# Films with (100) faces that contain oxygen: calculated ionisation energy, electron affinity and minimum direct gap

Using Quantum ESPRESSO 7.5 with PBE, we calculated the ionisation energy, electron affinity and minimum direct gap of 11 films with (100) faces that contain oxygen, and the results are collected in the table. Structures used here were relaxed beforehand with PBEsol.

```
crystal       crystal structure                     film  ionisation energy (eV)  electron affinity (eV)  minimum direct gap (eV)
NbCoO4(100)                C2/m                   11.5 Å                    6.82                     6.7                      0.2
Bi2Se2O(100)             P4/nmm                    8.1 Å                    5.21                     4.4                      0.9
K2HgO2(100)              I4/mmm                    7.8 Å                    2.77                     1.5                      1.3
Ga3InO6(100)                  –  12 Å, In at the surface                    6.68                     4.5                      2.2
Ga2O3(100)                    –  12 Å, Ga at the surface                    7.01                     4.7                      2.3
ZrGeO4(100)               I-4m2                    5.7 Å                    6.34                     3.6                      2.8
GeO2(100)              P4_12_12                    9.9 Å                    8.31                     5.2                      3.1
NbGaO4(100)               I-4m2                    7.6 Å                    7.19                     4.2                      3.2
MgSiO3(100)                   –  10 Å, Si at the surface                    6.50                     3.2                      3.3
ZrO2(100)              P4_2/nmc                    3.6 Å                    6.10                     2.5                      3.7
ZrHfO4(100)                Pmmn                    3.6 Å                    6.06                     2.4                      3.8
```

Values of ionisation energy range from 2.77 eV for K2HgO2(100) up to 8.31 eV for GeO2(100). Crystals with a higher ionisation energy mostly have a larger electron affinity as well, though not without exceptions. For MgSiO3(100) (ionisation energy 6.50 eV, electron affinity 3.2 eV) and Bi2Se2O(100) (ionisation energy 5.21 eV, electron affinity 4.4 eV), the tendency fails: the higher ionisation energy belongs to MgSiO3(100), yet its electron affinity is smaller. The comparison of NbGaO4(100) with NbCoO4(100) runs against the tendency too: ionisation energy is 7.19 eV for NbGaO4(100) and 6.82 eV for NbCoO4(100), so NbGaO4(100) has the higher ionisation energy, but electron affinity is 4.2 eV for NbGaO4(100) and 6.7 eV for NbCoO4(100), which makes it smaller for NbGaO4(100).